**Crystals of space group P3m1 that contain sulfur: minimum direct gaps**

Below are the calculated minimum direct gaps of 9 crystals of space group P3m1 that contain sulfur. The calculations used LDA as implemented in GPAW 26.7.0. The geometries of the crystals come from an earlier relaxation with r2SCAN. The mean atomic mass is not a result of the calculations, but follows directly from the chemical formula.

```
crystal      mean atomic mass (u)  minimum direct gap (eV)
Mg3ZnSe2S2                     45                      1.9
Mg3Zn3SeS5                     42                      1.6
MgZn5Se2S4                     53                      1.5
Zn5CdSe2S4                     60                      1.2
Mg3HgSe2S2                     62                      1.0
Mg2Cd4Se3S3                    69                      0.8
MgPb2Se2S                     105                      0.5
Cd4Se3S                        90                      0.4
Zn5Hg3SeS7                     77                      0.2
```

Of all the entries, Mg3ZnSe2S2 reaches the largest minimum direct gap and Zn5Hg3SeS7 the smallest, with 1.9 eV and 0.2 eV respectively. On the whole, minimum direct gap and mean atomic mass move in opposite directions here: where the minimum direct gap is larger, the mean atomic mass is mostly lower.

The tendency does not hold for MgPb2Se2S and Zn5Hg3SeS7. Although the minimum direct gap of MgPb2Se2S is larger (0.5 eV compared with 0.2 eV), its mean atomic mass of 105 u is higher than the 77 u of Zn5Hg3SeS7. Among the 6 crystals that contain magnesium, the minimum direct gap averages 1.2 eV. For the remaining crystals, the average is 0.6 eV.